### Computed band gap, electron affinity and mean nearest-neighbour distance of selected films that contain oxygen

Listed are 8 films that contain oxygen with their band gap, electron affinity and mean nearest-neighbour distance, as calculated by PBEsol in SIESTA.

```
crystal        crystal structure                   film  band gap (eV)  electron affinity (eV)  mean nearest-neighbour distance (Å)
Ba2TiO4(001)              I4/mmm                 13.5 Å          1.780                     1.0                                2.189
CdPdO2(110)                 Pmna                  7.0 Å          0.366                     4.9                                2.022
ZnCdO2(11-20)                R3m                  8.4 Å          0.874                     4.7                                1.979
Ta2O5(001)                  C2/m                  3.4 Å          0.709                     4.3                                1.945
NaIO4(001)                I4_1/a                  5.9 Å          1.860                     6.0                                1.935
Al2O3(11-20)                 R-3                  4.8 Å          3.439                     3.8                                1.786
SiO2(100)                      –  8 Å, O at the surface          4.494                     4.1                                1.743
GeO2(0001)                P3_121                  5.7 Å          1.823                     6.2                                1.725
```

Crystals with a larger mean nearest-neighbour distance tend to have a smaller band gap, though not without exceptions. An exception is seen for Ba2TiO4(001) and Ta2O5(001): Ba2TiO4(001) has the larger mean nearest-neighbour distance of the two (2.189 Å against 1.945 Å), yet its band gap is larger (1.780 eV against 0.709 eV). For Ba2TiO4(001), a mean nearest-neighbour distance of 2.189 Å is obtained, the largest in the table. The smallest, 1.725 Å, is obtained for GeO2(0001).